For 7 zirconium vacancies, the defect formation energy, outward shift of the neighbours and maximum shift of a host atom were calculated with SevenNet-l3i5+D3(BJ) in SevenNet and are given below.

```
crystal,crystal structure,defect,defect formation energy (eV),mean outward shift of neighbours (Å),max. shift of a host atom (Å)
ZrSiO4,I4_1/a,"Zr vacancy, cell of 23 atoms",16.37,0.11,0.2
ZrO2,CdI2 type,"Zr vacancy, cell of 26 atoms",3.89,0.41,1.0
ZrHfSe3S,P3m1,"Zr vacancy, cell of 23 atoms",6.49,0.24,1.2
Zr2N2O,P2_1/m,"Zr vacancy (4-fold site), cell of 39 atoms",10.49,0.10,0.3
Mg2ZrO4,Imma,"Zr vacancy, cell of 27 atoms",15.05,0.21,0.3
ZrSnC2,P3m1,"Zr vacancy (site 3 of 4), cell of 47 atoms",7.61,0.35,0.9
ZrHfO4,P-4m2,"Zr vacancy, cell of 23 atoms",16.27,0.06,0.4
```

The Zr vacancy in ZrHfSe3S marks the upper end of the maximum shift of a host atom range with 1.2 Å, and the Zr vacancy in ZrSiO4 the lower end with 0.2 Å. Across the table, the maximum shift of a host atom largely falls as the defect formation energy rises. The Zr vacancy in ZrHfO4 and the Zr vacancy in Zr2N2O do not follow this: the Zr vacancy in ZrHfO4 has the higher defect formation energy (16.27 eV against 10.49 eV), but its maximum shift of a host atom is larger (0.4 Å against 0.3 Å). Neutral defects only. The reference for exchanged atoms is the pure elements.